For 11 point defects in crystals that contain silicon, the table gives the outward shift of the neighbours and maximum shift of a host atom as calculated with PBE in GPAW.

<table>
<tr><th>crystal</th><th>crystal structure</th><th>defect</th><th>mean outward shift of neighbours (Å)</th><th>max. shift of a host atom (Å)</th></tr>
<tr><td>Si6GeC5</td><td>P31m</td><td>Si vacancy (site 1 of 3), cell of 35 atoms</td><td>0.1</td><td>1.822</td></tr>
<tr><td>Si7Ge3</td><td>Cm</td><td>Si vacancy (site 2 of 7), cell of 29 atoms</td><td>-0.3</td><td>0.666</td></tr>
<tr><td>Si3Ge4Sn</td><td>Pmm2</td><td>Sn vacancy, cell of 31 atoms</td><td>-0.4</td><td>0.580</td></tr>
<tr><td>Si2GeC</td><td>P3m1</td><td>Si vacancy (site 1 of 6), cell of 35 atoms</td><td>0.5</td><td>0.490</td></tr>
<tr><td>SnGeSiC</td><td>R3m</td><td>Si vacancy, −2% biaxial strain in the (0001) plane, cell of 27 atoms</td><td>0.0</td><td>0.471</td></tr>
<tr><td>WSiC2</td><td>P3m1</td><td>Si-on-C antisite (next to 1 Si and 3 W), cell of 32 atoms</td><td>0.3</td><td>0.380</td></tr>
<tr><td>TiSiO4</td><td>Cmmm</td><td>Ti vacancy, cell of 23 atoms</td><td>0.1</td><td>0.241</td></tr>
<tr><td>SiC</td><td>zinc blende</td><td>C-on-Si antisite, cell of 54 atoms</td><td>-0.2</td><td>0.201</td></tr>
<tr><td>NbSiC2</td><td>R3m</td><td>Nb vacancy, cell of 27 atoms</td><td>0.1</td><td>0.108</td></tr>
<tr><td>Si2GeSn</td><td>P3m1</td><td>Si-on-Ge antisite, cell of 36 atoms</td><td>0.0</td><td>0.046</td></tr>
<tr><td>Si3Ge3C2</td><td>P3m1</td><td>Si-on-Ge antisite (next to 1 Ge and 3 Si), cell of 32 atoms</td><td>0.0</td><td>0.038</td></tr>
</table>

Sorting by maximum shift of a host atom does not bring the outward shift of the neighbours into any recognisable order for this set. The Si vacancy in Si6GeC5 has the largest maximum shift of a host atom in the table, 1.822 Å, and the Si-on-Ge antisite in Si3Ge3C2 the smallest, 0.038 Å.